### A table of transverse speed of sound and volume per atom for crystals of space group Fm-3m

Here we collect the transverse speed of sound and volume per atom of 9 crystals of space group Fm-3m. Every value was calculated with PBEsol, using VASP.

```
crystal    transverse speed of sound (km/s)  volume per atom (Å³)
Rb2NbBiO6                               3.9                  14.0
Cr3Mo                                   3.8                  12.2
WMo3                                    3.3                  15.4
W3Mo                                    3.0                  15.6
HfTiPb2O6                               2.8                  12.9
La6AlInN2                               2.6                  25.7
LiSbF6                                  2.2                  15.1
TaNb3                                   2.0                  17.5
Cs2MoCl6                                1.2                  29.3
```

The transverse speed of sound ranges from 1.2 km/s for Cs2MoCl6 up to 3.9 km/s for Rb2NbBiO6. If you sort the crystals by volume per atom, the transverse speed of sound generally falls as you go, if not at every single step. WMo3 goes against this: its volume per atom is larger than that of HfTiPb2O6 (15.4 Å³ against 12.9 Å³), yet its transverse speed of sound is higher (3.3 km/s against 2.8 km/s). WMo3 and LiSbF6 have nearly the same volume per atom (15.4 Å³ and 15.1 Å³), but their transverse speed of sound differs clearly (3.3 km/s against 2.2 km/s).